## A table of formation energy, maximum zone-centre phonon frequency without LO shift and mean nearest-neighbour distance for crystals of space group Imm2

The table below lists 11 crystals of space group Imm2 with their formation energy, maximum zone-centre phonon frequency without LO shift and mean nearest-neighbour distance, all of them calculated with MACE-MPA-0 in MACE.

```
crystal,formation energy (eV/atom),"max. phonon at Γ, no LO shift (cm⁻¹)",mean nearest-neighbour distance (Å)
Nb2V2CN3,-0.7277,578.3,2.124
Al2GaAsP2,-0.5232,415.4,2.393
ScGa2InSe6,-0.7183,267.5,2.556
ZrTiVN3,-1.4650,529.8,2.119
Nb2Sn2Pb4O13,-1.9664,765.2,2.099
CuAuSn2,-0.1015,189.8,2.688
LuGaO3,-2.8221,722.9,2.014
Cr3MoN2,-0.2753,503.1,1.952
FeCoNi,0.0052,222.3,2.504
Hf3Sn3N8,-0.7086,718.2,2.114
HfAl2PbO6,-2.7532,732.7,1.983
```

Looking across the table, a higher maximum zone-centre phonon frequency without LO shift tends to come with a lower formation energy. An exception is Nb2Sn2Pb4O13: its maximum zone-centre phonon frequency without LO shift is higher than that of LuGaO3 (765.2 cm⁻¹ against 722.9 cm⁻¹), yet its formation energy is higher (-1.9664 eV/atom against -2.8221 eV/atom). Likewise, if you compare Cr3MoN2 with ScGa2InSe6, you find that the maximum zone-centre phonon frequency without LO shift of Cr3MoN2 is higher, at 503.1 cm⁻¹ versus 267.5 cm⁻¹, but the formation energy of Cr3MoN2 (-0.2753 eV/atom) is higher than that of ScGa2InSe6 (-0.7183 eV/atom). Averaged over the 3 crystals that contain oxygen, the maximum zone-centre phonon frequency without LO shift is 740.3 cm⁻¹. For the remaining ones it is 428.1 cm⁻¹.